Crystals of space group Pmmm that contain nickel, calculated maximum atomic spin moments

For 16 crystals of space group Pmmm that contain nickel, maximum atomic spin moments were calculated with PBE, using FLEUR. Structures had been relaxed with PBEsol before these calculations. The atomic mass column is taken from the chemical formula alone.

```
crystal	max. spin moment of an atom (μB)	mean atomic mass (u)
MnCoNi3Pt3	3.404	109
MnFe2Ni2Pt3	3.270	109
Fe2Ni2PdPt3	3.169	115
FeNiPdPt	3.155	104
MnCoNiPd	3.143	70
Mn2Ni5Pt	3.140	75
Fe2Ni2Pt3Ir	3.099	126
FeNiPdRh	3.071	81
Fe6Co5Ni	2.748	57
MnFe2Co4Ni5	2.720	58
Fe2Co3Ni3	2.675	58
Mn2FeNi3	2.357	57
CoNiCuPt	1.862	94
Co2Ni4PdPt	1.828	82
MnFeCoNi	1.658	57
MnAl4Co2Ni	1.287	42
```

Crystals with a larger maximum atomic spin moment mostly have a higher mean atomic mass as well. An exception: Fe6Co5Ni has a larger maximum atomic spin moment than Co2Ni4PdPt (2.748 μB against 1.828 μB), while its mean atomic mass is lower (57 u against 82 u).

FeNiPdPt and MnCoNiPd have nearly the same maximum atomic spin moment, 3.155 μB and 3.143 μB, but their mean atomic mass differs clearly: 104 u against 70 u. 9 crystals here contain cobalt. Their maximum atomic spin moment averages 2.369 μB, against 3.037 μB for the others. The maximum atomic spin moment is largest for MnCoNi3Pt3, at 3.404 μB, and smallest for MnAl4Co2Ni, at 1.287 μB.